Calculated values of the lattice parameter a, longitudinal speed of sound and linear thermal expansion coefficient at 300 K are reported for 6 crystals with the Heusler structure that contain molybdenum. UPET 0.3.1 was used throughout, with PET-OMAD-S as the method. The values of the mean atomic mass follow from the formula of each crystal and are not computed quantities.

```
crystal  mean atomic mass (u)   a (Å)  longitudinal speed of sound (km/s)  linear thermal expansion at 300 K (×10⁻⁶/K)
Al2NiMo                    52  5.9724                                5.90                                        11.57
AlRu2Mo                    81  6.0540                                6.16                                         7.84
TiNbMo2                    83  6.3233                                5.09                                         7.55
TiTaMo2                   105  6.3276                                4.59                                         7.53
NbWMo2                    117  6.3327                                5.46                                         5.25
TaNbMo2                   116  6.3899                                4.86                                         6.78
```

A higher longitudinal speed of sound is generally accompanied by a smaller lattice parameter a, although the trend is not strict. Contrary to this tendency, AlRu2Mo has a higher longitudinal speed of sound than Al2NiMo (6.16 km/s against 5.90 km/s), while its lattice parameter a is larger (6.0540 Å against 5.9724 Å). The longitudinal speed of sound ranges from 4.59 km/s for TiTaMo2 to 6.16 km/s for AlRu2Mo.